**A comparison of Young's modulus, Poisson's ratio, minimum direct gap and Debye temperature in crystals that contain iron**

The table below lists the Young's modulus, Poisson's ratio, minimum direct gap and Debye temperature of 8 crystals that contain iron, calculated with r2SCAN in VASP 6.6.1.

| crystal | Young's modulus (GPa) | Poisson's ratio | minimum direct gap (eV) | elastic Debye temperature (K) |
|---|---|---|---|---|
| FeSi (P2_13) | 409.3 | 0.22 | 0.350 | 758 |
| VAlFe2 (Heusler) | 398.5 | 0.22 | 0.478 | 710 |
| TaAlFe2 (Heusler) | 395.1 | 0.23 | 0.750 | 554 |
| FeP2 (Pnnm) | 393.6 | 0.16 | 0.885 | 806 |
| NbAlFe2 (Heusler) | 357.4 | 0.24 | 0.607 | 617 |
| FeTe2 (Pnnm) | 189.1 | 0.18 | 0.873 | 372 |
| CaMgFeH6 (F-43m) | 122.0 | 0.22 | 2.176 | 687 |
| FeF2 (P4_2/mnm) | 94.8 | 0.36 | 1.223 | 415 |

An inverse relation between Young's modulus and minimum direct gap is apparent. Crystals whose Young's modulus is higher generally have a smaller minimum direct gap, though not in every case. One departure from the trend concerns TaAlFe2 and NbAlFe2. With 395.1 GPa against 357.4 GPa, TaAlFe2 has the higher Young's modulus, but its minimum direct gap (0.750 eV) is larger than that of NbAlFe2 (0.607 eV). Among the crystals in the table, CaMgFeH6 has the largest minimum direct gap, at 2.176 eV, and FeSi has the smallest minimum direct gap, at 0.350 eV. Moving down the group for the element that varies gives VAlFe2 0.478 eV, NbAlFe2 0.607 eV, TaAlFe2 0.750 eV, with an increase in minimum direct gap at every step.